Comparing distance to the site's neighbours and change in volume per atom among point defects in crystals that contain tin

The table below lists the calculated distance to the site's neighbours and change in volume per atom of 11 point defects in crystals that contain tin, obtained with r2SCAN in VASP 6.6.1.

| crystal | crystal structure | defect | mean distance to neighbours (Å) | change in volume (%) |
|---|---|---|---|---|
| NaSnSb | P6_3mc | Te-doped, cell of 24 atoms | 3.231 | 0.68 |
| KAu4Sn2 | I4/mcm | Rb-doped, cell of 28 atoms | 3.553 | 0.83 |
| Si3Ge5Sn2 | R3m | 16.7% Ga | 2.423 | -1.97 |
| Si4Ge3Sn5 | P3m1 | 6.67% Sb | 2.719 | 0.75 |
| BeSnAs2 | I-42d | 25% In | 2.625 | -0.29 |
| SiGe5Sn4 | R3m | 20% N | 2.394 | -6.96 |
| Zr6AlSn | Pm-3 | Zn-doped, cell of 32 atoms | 3.120 | -0.23 |
| AgSnSe2 | R-3m | 14.3% Ti | 2.625 | -0.77 |
| Sn | diamond | 3.12% Al | 2.694 | -1.20 |
| SnPb3S4 | P4/mmm | 6.25% Bi | 3.086 | 1.30 |
| Hf2SnC | P6_3/mmc | 25% Pb | 3.230 | 0.90 |

Broadly, crystals with a larger change in volume per atom also tend to have a larger distance to the site's neighbours. Not every crystal follows this pattern. Compare SnPb3S4 with 6.25% Bi and Te-doped NaSnSb, whose change in volume per atom values are 1.30 % and 0.68 %, respectively. Although the change in volume per atom of SnPb3S4 with 6.25% Bi is larger, its distance to the site's neighbours (3.086 Å) is smaller than that of Te-doped NaSnSb (3.231 Å). Splitting the table helps here: the 3 crystals that contain germanium average 2.512 Å in distance to the site's neighbours, the remaining ones 3.021 Å. At one end of the range sits Rb-doped KAu4Sn2, with a distance to the site's neighbours of 3.553 Å. At the other end is SiGe5Sn4 with 20% N, with 2.394 Å.